Minimum optical phonon frequency, Young's modulus and elastic constant C11 in crystals that contain carbon

Calculations with MACE-MPA-0 in MACE give the minimum optical phonon frequency, Young's modulus and elastic constant C11 shown here. The set holds 18 crystals that contain carbon.

\begin{tabular}{lrrrr}
\hline
crystal & structure & min. optical phonon at Γ (cm⁻¹) & Young's modulus (GPa) & C11 (GPa) \\
\hline
ScNbC2 & R-3m & 171.48 & 354.9 & 395.2 \\
TiAlCN & R3m & 136.56 & 289.7 & 427.9 \\
Hf3WC4 & Pm-3m & 122.65 & 525.1 & 643.7 \\
Ta2NbVC4 & P4/mmm & 117.36 & 508.9 & 715.4 \\
Co3HgC & Pm-3m & 114.46 & 213.4 & 310.7 \\
TiTa3VC5 & I4mm & 91.14 & 528.8 & 610.7 \\
AlFe6SnC2 & Fm-3m & 81.09 & 277.9 & 374.3 \\
Nb4MoC2N3 & P-6m2 & 80.37 & 378.2 & 608.8 \\
TaNb2MoC3 & R3m & 80.01 & 248.8 & 485.1 \\
Mn6GePbC2 & P4/mmm & 77.16 & 165.2 & 223.8 \\
Zr5As3C2 & R-3m & 76.01 & 216.2 & 270.2 \\
ZnCr6GeC2 & P4/mmm & 65.12 & 187.9 & 337.1 \\
TaVMoC3 & P3m1 & 54.12 & 420.5 & 541.9 \\
TiNbSiC & P4/mmm & 51.06 & 196.5 & 296.2 \\
Hf5Al2C3 & R-3m & 45.90 & 265.0 & 314.6 \\
W4GeC3 & P-43m & 44.69 & 30.4 & 143.5 \\
HfSiC2 & P6\_3mc & 28.36 & 75.0 & 196.2 \\
Si5CN8 & R-3m & -700.55 & 420.3 & 623.8 \\
\hline
\end{tabular}

There is a tendency here. Crystals with a higher elastic constant C11 mostly show a higher Young's modulus too. Take ZnCr6GeC2 and Zr5As3C2. ZnCr6GeC2 has the higher elastic constant C11, 337.1 GPa against 270.2 GPa. But its Young's modulus is lower, 187.9 GPa against 216.2 GPa.

Split the table in two. The 3 crystals that contain vanadium average 622.7 GPa in elastic constant C11, the others 376.7 GPa. The highest elastic constant C11 belongs to Ta2NbVC4 (715.4 GPa). The lowest elastic constant C11 belongs to W4GeC3 (143.5 GPa).

Check the table for negative frequencies first. Each one is an imaginary frequency. Its presence shows that the structure is not stable in this form.